Calculated volume per atom and formation energy of crystals that contain indium

For 10 crystals that contain indium, we calculated the volume per atom and formation energy using MS-B86bl as implemented in VASP, and the results are collected here.

| crystal | structure | volume per atom (Å³) | formation energy (eV/atom) |
|---|---|---|---|
| In6SbP5 | P3m1 | 27.6 | -0.159 |
| In4Bi3Sb | I4mm | 29.8 | 0.001 |
| Ga2InBi2As | I-4m2 | 31.2 | -0.022 |
| InAs | wurtzite | 29.1 | -0.233 |
| Ga2InSb2As | I-4m2 | 29.2 | -0.143 |
| ZrInNi4 | F-43m | 13.5 | -0.402 |
| LiInSe2 | I4_1/amd | 22.6 | -0.750 |
| YInCO | P6_3mc | 15.9 | -1.109 |
| Ga2InAsP2 | I-4m2 | 23.3 | -0.302 |
| AlIn3Sb3N | P3m1 | 28.9 | 0.196 |

The formation energy and the volume per atom broadly rise together: where the formation energy is higher, the volume per atom is mostly larger. Compare AlIn3Sb3N and Ga2InBi2As: the formation energy is higher for AlIn3Sb3N (0.196 eV/atom against -0.022 eV/atom), while the volume per atom of AlIn3Sb3N is smaller (28.9 Å³ against 31.2 Å³). For the 4 crystals that contain antimony, the formation energy averages -0.026 eV/atom. The other crystals average -0.470 eV/atom.